Here is a table of 12 crystals that contain gallium with their band gap and volume per atom, all calculated with revPBE+D3 in SIESTA.

<table>
<tr><th>crystal</th><th>structure</th><th>band gap (eV)</th><th>volume per atom (Å³)</th></tr>
<tr><td>GaAlN2</td><td>R-3m</td><td>2.3</td><td>8.95</td></tr>
<tr><td>Al3GaO6</td><td>Cm</td><td>3.7</td><td>9.76</td></tr>
<tr><td>AlGaO3</td><td>C2/m</td><td>3.0</td><td>10.05</td></tr>
<tr><td>AlGa3O6</td><td>Cm</td><td>2.5</td><td>10.48</td></tr>
<tr><td>Ga4GeO8</td><td>C2/m</td><td>2.0</td><td>11.35</td></tr>
<tr><td>GaInN2</td><td>R3m</td><td>0.2</td><td>13.82</td></tr>
<tr><td>Ga4AsP3</td><td>P-43m</td><td>1.4</td><td>21.51</td></tr>
<tr><td>GaS</td><td>P-6m2</td><td>1.5</td><td>22.03</td></tr>
<tr><td>GaSe</td><td>P-6m2</td><td>0.6</td><td>25.58</td></tr>
<tr><td>GaIn2As3</td><td>I-4m2</td><td>0.0</td><td>27.46</td></tr>
<tr><td>GaIn3As4</td><td>P-43m</td><td>0.0</td><td>27.91</td></tr>
<tr><td>GaIn3Sb4</td><td>P-43m</td><td>0.0</td><td>34.36</td></tr>
</table>

On the whole, the band gap goes down as the volume per atom goes up: where the volume per atom is larger, the band gap is usually smaller. AlGaO3 goes against this. Its volume per atom is larger than that of GaAlN2 (10.05 Å³ against 8.95 Å³), yet its band gap is larger (3.0 eV against 2.3 eV). A similar case is GaS against GaInN2. The volume per atom of GaS is larger (22.03 Å³ versus 13.82 Å³), but its band gap of 1.5 eV is larger than the 0.2 eV of GaInN2. GaIn3Sb4 has the largest volume per atom, at 34.36 Å³, while GaAlN2 has the smallest, at 8.95 Å³. If you take only the 4 crystals that contain aluminium, their mean volume per atom is 9.81 Å³. For the others it is 23.00 Å³.